Calculated band gaps of crystals of space group P4/nmm that contain tellurium

The table below gives the band gaps of 9 crystals of space group P4/nmm that contain tellurium, as calculated with PBEsol in FLEUR. All structures used here had first been relaxed with PBE. The mean atomic mass in the table was not calculated but follows from the formula of each crystal.

```
crystal   band gap (eV)  mean atomic mass (u)
NaLiTe             2.17                  52.5
LaCuTeO            1.17                  86.5
CsNaTe             1.16                  94.5
NaCuTe             0.52                  71.4
NaAgTe             0.33                  86.2
NaAuTe             0.00                 115.9
Cd2TeSe            0.00                 107.8
Bi4TeSO4           0.00                 106.0
CuBiTeO            0.00                 104.0
```

When one element is exchanged for heavier members of the same group, as in NaCuTe 0.52 eV, NaAgTe 0.33 eV, NaAuTe 0.00 eV, the band gap falls at each step. A tendency can be seen for the mean atomic mass to be lower where the band gap is larger.

An exception is seen with LaCuTeO and NaCuTe: LaCuTeO has the larger band gap (1.17 eV against 0.52 eV), yet its mean atomic mass (86.5 u) is higher than that of NaCuTe (71.4 u). Another case of this kind is given by CsNaTe and NaAgTe. The band gap of CsNaTe is larger, at 1.16 eV against 0.33 eV, but the mean atomic mass of CsNaTe is higher, with 94.5 u compared with 86.2 u for NaAgTe.